The table lists the band gap, ionisation energy and electron affinity of 10 sheets that contain selenium, calculated with vdW-DF-cx in SIESTA. All structures had been relaxed with PBE+D3(BJ) prior to the calculations.

| crystal | form | band gap (eV) | ionisation energy (eV) | electron affinity (eV) |
|---|---|---|---|---|
| Bi2Te2Se | turned 180°, Te over Te | 0.8 | 5.271 | 4.500 |
| Sb2Se3 | 2 layers | 0.8 | 5.022 | 4.238 |
| PtSnSe4 | single layer | 0.9 | 5.612 | 4.746 |
| MoSeS | 2 layers | 0.9 | 4.682 | 3.760 |
| Sn5Se3S7 | single layer | 1.0 | 6.221 | 5.259 |
| BiSbTeSe2 | single layer | 1.0 | 5.745 | 4.770 |
| Ga2TeSe | 2 layers | 1.1 | 4.965 | 3.868 |
| Sn2SeS3 | 3 layers | 1.2 | 6.413 | 5.261 |
| In2SeS | 2 layers | 1.2 | 5.775 | 4.552 |
| Ga3SeS2 | 2 layers | 1.9 | 5.688 | 3.816 |

In most cases, the electron affinity is larger where the ionisation energy is higher. Ga3SeS2 has a higher ionisation energy than Bi2Te2Se (5.688 eV against 5.271 eV). Its electron affinity is nevertheless smaller: 3.816 eV against 4.500 eV. Mean ionisation energy: 6.082 eV for the 3 crystals that contain tin, 5.307 eV for the rest. Range of the ionisation energy: from 4.682 eV for MoSeS to 6.413 eV for Sn2SeS3.